# Films that contain indium: ionisation energy and minimum direct gap

The table below lists the ionisation energy and minimum direct gap of 12 films that contain indium, calculated at the HSEsol level with the unnamed plane-wave code. Before these calculations, all structures had been relaxed using PBE.

```
crystal             crystal structure                    film  ionisation energy (eV)  minimum direct gap (eV)
InMo3Te3(0001)                 P6_3/m                   9.2 Å                     4.8                    0.452
InAs(110)                 zinc blende                  19.6 Å                     5.2                    0.720
GaInAs2(11-20)                    R3m                   6.3 Å                     5.4                    1.264
GaIn2Sb2As(010)                    Cm                   9.0 Å                     5.1                    1.343
AlGa2In2As5(11-20)                R3m                   8.4 Å                     5.5                    1.665
AlInCu2O4(11-20)                P-3m1                   6.2 Å                     5.6                    1.690
AlIn4Sb3As2(11-20)                R3m                   4.5 Å                     5.4                    2.030
YScIn2N4(11-20)                     –   7 Å, Y at the surface                     4.8                    2.110
ScInN2(11-20)                       –  7 Å, Sc at the surface                     5.3                    2.391
ScAlIn2N4(010)                     Cm                   3.4 Å                     5.6                    2.650
AlInO3(11-20)                     R3m                   6.6 Å                     7.6                    3.002
ZnAlInO4(11-20)                   R3m                   6.6 Å                     7.3                    3.237
```

Crystals whose ionisation energy is higher mostly show a larger minimum direct gap as well. GaInAs2(11-20) and YScIn2N4(11-20) are an exception: the ionisation energy of GaInAs2(11-20) is higher (5.4 eV against 4.8 eV), but its minimum direct gap of 1.264 eV is smaller than that of YScIn2N4(11-20) (2.110 eV).